Listed below are the density of states near the Fermi level and mean nearest-neighbour distance of 8 crystals of space group I4/mmm that contain nickel. The values were calculated with VASP at the PBEsol level.

| crystal | DOS within 0.2 eV of the Fermi level (states/eV per atom) | mean nearest-neighbour distance (Å) |
|---|---|---|
| CoNi2Si6 | 0.16 | 2.303 |
| CoNi2Ge6 | 0.34 | 2.429 |
| CoNi2Sn6 | 0.40 | 2.660 |
| TaNi2 | 0.44 | 2.569 |
| Nb3Ni4 | 0.70 | 2.568 |
| Ni3Cu4 | 0.89 | 2.464 |
| Co4Ni3 | 1.12 | 2.438 |
| CeGa2Ni2 | 1.65 | 2.513 |

The densities of states near the Fermi level are not ordered in any evident manner by the mean nearest-neighbour distances. Similar mean nearest-neighbour distances are obtained for CoNi2Ge6 and Co4Ni3 (2.429 Å against 2.438 Å), whereas their densities of states near the Fermi level are clearly distinct (0.34 states/eV per atom against 1.12 states/eV per atom).